# Crystals that contain ruthenium compared by density of states near the Fermi level and formation energy

With r2SCAN in GPAW, we calculate the density of states near the Fermi level and formation energy of 12 crystals that contain ruthenium and list them below. The column of mean atomic mass needs no calculation. We read it off the formula.

| crystal | DOS within 0.2 eV of the Fermi level (states/eV per atom) | mean atomic mass (u) | formation energy (eV/atom) |
|---|---|---|---|
| PtRu7 (Fmm2) | 0.858 | 112.8 | 0.02 |
| TiNi3Ru3Mo (P4mm) | 0.722 | 77.9 | −0.18 |
| Al3Ni2Ru (Cmmm) | 0.445 | 49.9 | −0.72 |
| RuWO5 (Amm2) | 0.238 | 52.1 | −1.70 |
| Pt3Ru5 (P-6m2) | 1.086 | 136.3 | 0.01 |
| Ru4BiP (P4mm) | 0.820 | 107.4 | 0.19 |
| RuMo3 (P2_1/m) | 0.864 | 97.2 | 0.24 |
| Ni3RuSi4 (Pm) | 0.204 | 48.7 | −0.51 |
| TaNbCo3Ru3 (P-4m2) | 1.028 | 94.2 | −0.10 |
| Al4Ir2Ru2Mo (P3m1) | 0.708 | 87.8 | −0.20 |
| ZrRu3Si2Ge2 (Pm) | 0.433 | 74.5 | −0.36 |
| VRu (Imma) | 0.870 | 76.0 | −0.26 |

Crystals with a higher density of states near the Fermi level mostly have a higher mean atomic mass as well. TaNbCo3Ru3 and PtRu7 break the tendency. The density of states near the Fermi level is higher for TaNbCo3Ru3 (1.028 states/eV per atom, against 0.858 states/eV per atom), while the mean atomic mass is lower for TaNbCo3Ru3 (94.2 u, against 112.8 u).